### Net spin moment per atom and formation energy of crystals of space group Pmmm that contain platinum

This page collects 15 crystals of space group Pmmm that contain platinum together with their net spin moment per atom and formation energy, which we calculated with PBEsol using Quantum ESPRESSO. The mean atomic mass is not a result of the calculations but follows directly from the chemical formula.

```
crystal      net moment per atom (μB)  formation energy (eV/atom)  mean atomic mass (u)
FeCoNi2Pt4                        0.9                      −0.144                   127
MnCoPt2                           0.0                      −0.220                   126
MnFePt2                           0.0                      −0.321                   125
Fe2Ni2PdPt3                       1.2                      −0.170                   115
MnCoNi3Pt3                        1.0                      −0.146                   109
MnNiPdPt                          1.2                      −0.207                   104
Fe2PdPt                           1.6                      −0.140                   103
Mn2PdPt                           2.2                      −0.186                   103
Fe3Ni5PdPt3                       1.2                      −0.112                    96
CoNi8Pt3                          0.7                      −0.066                    93
Fe3CoNi5Pt3                       1.3                      −0.126                    92
MnCoNiPt                          1.2                      −0.118                    92
Fe2CoPt                           1.8                      −0.070                    91
MnCoNi5Pt                         1.0                      −0.040                    75
Mn2Ni5Pt                          1.2                      −0.140                    75
```

As a rule of thumb for this table, a higher mean atomic mass goes along with a lower formation energy, though not in every case. One exception to this is CoNi8Pt3, which has a higher mean atomic mass than Mn2Ni5Pt (93 u against 75 u), yet its formation energy of −0.066 eV/atom is higher than the −0.140 eV/atom of Mn2Ni5Pt. The 8 crystals that contain cobalt have a mean formation energy of −0.116 eV/atom, while the others average −0.182 eV/atom. A similar mean atomic mass does not guarantee a similar formation energy, as FeCoNi2Pt4 and MnFePt2 show. Their mean atomic mass values are 127 u and 125 u, but their formation energy values are −0.144 eV/atom and −0.321 eV/atom.